Crystals of space group C2: Debye temperature, band gap and bulk modulus

Listed: Debye temperature, band gap and bulk modulus of 12 crystals of space group C2, computed with PBE in the unnamed plane-wave code.

| crystal | elastic Debye temperature (K) | band gap (eV) | bulk modulus (GPa) |
|---|---|---|---|
| Ga3In2As5 | 279.6 | 0.0 | 55 |
| Si2GeO6 | 470.1 | 4.6 | 37 |
| TaNb3P4 | 514.6 | 0.0 | 192 |
| Ge2SnO6 | 264.1 | 2.5 | 29 |
| Nb2ZnCdO7 | 275.0 | 3.2 | 77 |
| Zn2Ge2As3P | 334.5 | 0.2 | 63 |
| Hf2GeO6 | 191.1 | 4.3 | 9 |
| ScAlSi2O7 | 711.7 | 4.6 | 166 |
| TaNb3N4 | 728.9 | 0.4 | 319 |
| Ta3NbP4 | 459.4 | 0.0 | 201 |
| Ta3NbN4 | 642.7 | 0.5 | 330 |
| Hf3GeO8 | 231.0 | 4.5 | 83 |

Where the bulk modulus is higher, the Debye temperature is usually higher as well. The trend is not followed by Hf3GeO8 and Si2GeO6. The bulk modulus of Hf3GeO8 is higher (83 GPa, against 37 GPa for Si2GeO6), while the Debye temperature of Hf3GeO8, at 231.0 K, is lower than the 470.1 K of Si2GeO6.